The distance to the site's neighbours, change in volume per atom, maximum gap near the Fermi level and maximum atomic spin moment of 8 silicon-doped crystals that contain nitrogen follow, all computed in VASP 6.6.1 with PBEsol.

\begin{tabular}{lrrrrrr}
\hline
crystal & crystal structure & defect & mean distance to neighbours (Å) & change in volume (\%) & max. gap near the Fermi level (eV) & max. spin moment of an atom (μB) \\
\hline
NaPN2 & I-42d & Si-doped, cell of 32 atoms & 1.7223 & 1.860 & 4.65 & 0.08 \\
BN & Cmc2\_1 & Si-doped, +1.6\% biaxial strain in the (11-20) plane, cell of 32 atoms & 1.8412 & 1.810 & 2.71 & 0.18 \\
AlB5N6 & R3 & Si-doped, cell of 48 atoms & 1.8417 & 4.182 & 2.26 & 0.23 \\
Al5GaN6 & P31m & Si-doped, cell of 36 atoms & 2.2569 & 4.816 & 1.38 & 0.21 \\
ScAl5N6 & Cm & Si-doped, cell of 36 atoms & 2.3286 & 4.635 & 1.80 & 0.20 \\
Al3Ga2InN6 & P3m1 & Si-doped, cell of 36 atoms & 2.3548 & 4.366 & 1.06 & 0.20 \\
InAlN2 & Cm & Si-doped, +1\% biaxial strain in the (10-10) plane, cell of 32 atoms & 2.4144 & 2.932 & 0.40 & 0.17 \\
SrMg2N2 & P4mm & Si-doped, cell of 40 atoms & 2.7372 & 3.388 & 0.44 & 0.16 \\
\hline
\end{tabular}

Sorting by maximum atomic spin moment roughly sorts by change in volume per atom too: the larger the maximum atomic spin moment, the larger the change in volume per atom, on the whole. Exceptions exist, among them Si-doped BN and Si-doped SrMg2N2. The maximum atomic spin moment of Si-doped BN is larger (0.18 μB versus 0.16 μB), while its change in volume per atom is smaller (1.810 % versus 3.388 %). Of all entries, Si-doped BN shows the smallest change in volume per atom, 1.810 %, and Si-doped Al5GaN6 the largest change in volume per atom, 4.816 %. The mean change in volume per atom is 4.186 % for the 5 crystals that contain aluminium and 2.353 % for all others.